### Crystals of space group P2, density of states near the Fermi level, mean nearest-neighbour distance and lattice parameter c from calculation

This table gives density of states near the Fermi level, mean nearest-neighbour distance and lattice parameter c for 7 crystals of space group P2, all values calculated with PBEsol in VASP 6.6.1.

| crystal | DOS within 0.2 eV of the Fermi level (states/eV per atom) | mean nearest-neighbour distance (Å) | c (Å) |
|---|---|---|---|
| AlGa2InP2N2 | 0.08 | 2.100 | 5.084 |
| TiTaVSi6 | 0.29 | 2.512 | 4.669 |
| TiNbVSi6 | 0.30 | 2.514 | 4.671 |
| HfTaVSi6 | 0.27 | 2.535 | 4.756 |
| ZrTiWSi6 | 0.25 | 2.551 | 4.757 |
| NiCu2Ag | 0.51 | 2.580 | 4.472 |
| GeSn3Pb4 | 0.20 | 2.792 | 6.660 |

In most cases the density of states near the Fermi level is lower where the lattice parameter c is larger. TiNbVSi6 departs from this: its lattice parameter c is larger than that of TiTaVSi6 (4.671 Å against 4.669 Å), yet its density of states near the Fermi level is higher (0.30 states/eV per atom against 0.29 states/eV per atom).